**Values of electron affinity, minimum direct gap and ionisation energy for a set of films with (11-20) faces**

Here are 11 films with (11-20) faces with their electron affinity, minimum direct gap and ionisation energy, calculated with r2SCAN using the unnamed plane-wave code. All structures had been relaxed beforehand with LDA.

| crystal | crystal structure | film | electron affinity (eV) | minimum direct gap (eV) | ionisation energy (eV) |
|---|---|---|---|---|---|
| SiGe3(11-20) | R3m | 9.8 Å, H-capped | 3.30 | 1.257 | 4.55 |
| MgSnTeS(11-20) | R3m | 14.2 Å | 3.45 | 1.450 | 4.64 |
| Al2InBSb4(11-20) | R3m | 10.5 Å | 4.19 | 0.636 | 4.68 |
| MgSnN2(11-20) | R3m | 10.1 Å | 4.60 | 0.478 | 5.08 |
| Ga2AsP(11-20) | R3m | 5.8 Å | 4.94 | 0.721 | 5.39 |
| Ga5AsP2N2(11-20) | R3m | 7.2 Å | 4.08 | 1.349 | 5.43 |
| Zr2SN2(11-20) | P6_3/mmc | 3.6 Å | 4.13 | 1.323 | 5.45 |
| In4As3N(11-20) | R3m | 4.1 Å | 3.63 | 1.890 | 5.50 |
| Hg2AsI(11-20) | R3m | 6.7 Å | 3.70 | 1.872 | 5.58 |
| In2S3(11-20) | R-3 | 12.9 Å | 5.32 | 1.555 | 6.87 |
| MgSiO3(11-20) | R-3 | 9.4 Å | 2.48 | 4.520 | 7.00 |

Where the ionisation energy is higher, the minimum direct gap tends to be larger too. Against this, MgSnN2(11-20) has a higher ionisation energy than SiGe3(11-20) (5.08 eV against 4.55 eV), while its minimum direct gap is smaller: 0.478 eV against 1.257 eV. Looking at ionisation energy, MgSiO3(11-20) comes out highest at 7.00 eV and SiGe3(11-20) lowest at 4.55 eV.